### Mean nearest-neighbour distance and density calculated for crystals of space group P-3m1 that contain cobalt

The values in the table were obtained from MEAM calculations in LAMMPS 22 Jul 2025 and cover the mean nearest-neighbour distance and density of 7 crystals of space group P-3m1 that contain cobalt. The mean atomic mass was taken from the chemical formula and was not calculated.

```
crystal   mean atomic mass (u)  mean nearest-neighbour distance (Å)  density (g/cm³)
CoPd                     82.68                                2.541            10.53
Co6Pd                    65.72                                2.499             9.32
Co3Cu2                   60.78                                2.502             8.88
CoCu                     61.24                                2.502             8.86
FeCo3                    58.16                                2.492             8.60
FeCo2                    57.90                                2.489             8.46
Al3CoNi2                 42.88                                2.460             5.95
```

The largest mean nearest-neighbour distance in the table was found for CoPd (2.541 Å), the smallest mean nearest-neighbour distance for Al3CoNi2 (2.460 Å). The mean nearest-neighbour distance and the mean atomic mass mostly rose together: crystals with a larger mean nearest-neighbour distance generally showed a higher mean atomic mass. Comparing Co3Cu2 with Co6Pd went against the tendency: the mean nearest-neighbour distance of Co3Cu2 was larger (2.502 Å against 2.499 Å), yet its mean atomic mass was lower (60.78 u against 65.72 u).